Crystals that contain platinum compared by band gaps

Below are band gaps of 8 crystals that contain platinum. None of the values is measured. They were computed in VASP 6.6.1 with HSEsol. All crystal structures come from an earlier relaxation with r2SCAN. Unlike the other columns, the mean atomic mass is taken from the formula.

\begin{tabular}{lrrr}
\hline
crystal & structure & mean atomic mass (u) & band gap (eV) \\
\hline
PtAs2 & Pa-3 & 114.97 & 0.58 \\
PtP2 & Pa-3 & 85.68 & 1.66 \\
TaPt & P4/mmm & 188.01 & 0.00 \\
PtSe & P4\_2/mmc & 137.03 & 0.87 \\
PtSnSeS3 & Ima2 & 81.49 & 1.30 \\
PtBi2 & Pa-3 & 204.35 & 0.00 \\
Hf2InPt2Sb & I-42d & 163.95 & 1.18 \\
Cs2PtClF5 & I4mm & 65.70 & 4.21 \\
\hline
\end{tabular}

The trend is negative. A larger band gap usually comes with a lower mean atomic mass. Compare Hf2InPt2Sb with PtAs2. The band gap of Hf2InPt2Sb is larger, at 1.18 eV against 0.58 eV. The mean atomic mass of Hf2InPt2Sb is higher, at 163.95 u against 114.97 u. This breaks the trend.